# Crystals of four elements, with calculated minimum direct gaps

The table below gives minimum direct gaps for 8 crystals of four elements, calculated with HSE06 using VASP. The atomic positions and cell shapes were taken from a prior relaxation with r2SCAN. The mean atomic mass in the table is not a result of the calculations. It follows directly from the formula.

| crystal | structure | minimum direct gap (eV) | mean atomic mass (u) |
|---|---|---|---|
| Al4InP4N | R3m | 0.50 | 36.1 |
| LaYSc2O6 | P-3m1 | 4.92 | 41.4 |
| LaYIn2O6 | P4/mmm | 4.11 | 55.3 |
| AlIn2SbP2 | Imm2 | 1.04 | 73.4 |
| ScTaPb2O6 | Amm2 | 3.96 | 73.6 |
| BaMnSbF | P4/nmm | 1.66 | 83.3 |
| HfZnCu2Se4 | I-42m | 2.04 | 85.9 |
| HfAlIrRu | F-43m | 0.67 | 124.7 |

Sorting by minimum direct gap does not put the crystals in any recognisable order of mean atomic mass. The largest minimum direct gap here is that of LaYSc2O6, 4.92 eV, and the smallest is that of Al4InP4N, 0.50 eV.